Table of volume per atom, lattice parameter b, lattice parameter c and density of states near the Fermi level for crystals of space group Pmn2_1 that contain germanium

The data set covers 10 crystals of space group Pmn2_1 that contain germanium. Their volume per atom, lattice parameter b, lattice parameter c and density of states near the Fermi level are computed values, from LDA calculations run in SIESTA.

```
crystal   volume per atom (Å³)  b (Å)   c (Å)  DOS within 0.2 eV of the Fermi level (states/eV per atom)
Pd2GeSn                  17.17  6.146  6.2828                                                       0.24
Pt2SiGe                  15.36  5.712  5.9530                                                       0.23
PtIrSiGe                 14.91  5.491  6.0655                                                       0.15
TiPdSiGe                 14.54  5.747  5.0995                                                       0.34
NiPdGe2                  14.26  5.532  5.9275                                                       0.26
CoPdGe2                  14.05  5.517  6.0652                                                       0.38
Ru2SiGe                  13.73  5.871  6.3407                                                       0.68
CoPtSiGe                 13.61  5.359  5.9134                                                       0.28
TiNiSiGe                 13.18  5.523  5.0025                                                       0.32
TiCoSiGe                 12.98  5.588  4.9214                                                       0.53
```

The values of density of states near the Fermi level span from 0.15 states/eV per atom (PtIrSiGe) up to 0.68 states/eV per atom (Ru2SiGe). In most cases, the entries with a larger volume per atom are those with a lower density of states near the Fermi level. The trend does not hold for Pd2GeSn and PtIrSiGe. Although Pd2GeSn has the larger volume per atom of the two (17.17 Å³ versus 14.91 Å³), its density of states near the Fermi level of 0.24 states/eV per atom is higher than that of PtIrSiGe (0.15 states/eV per atom). Splitting the table, the 3 crystals that contain platinum average 0.22 states/eV per atom in density of states near the Fermi level, and the remainder 0.39 states/eV per atom. Ru2SiGe (13.73 Å³) and CoPtSiGe (13.61 Å³) are almost matched in volume per atom, yet their density of states near the Fermi level differs noticeably, at 0.68 states/eV per atom and 0.28 states/eV per atom respectively. Densities obtained with LDA are usually slightly too high, because the volumes it gives are slightly smaller than measured.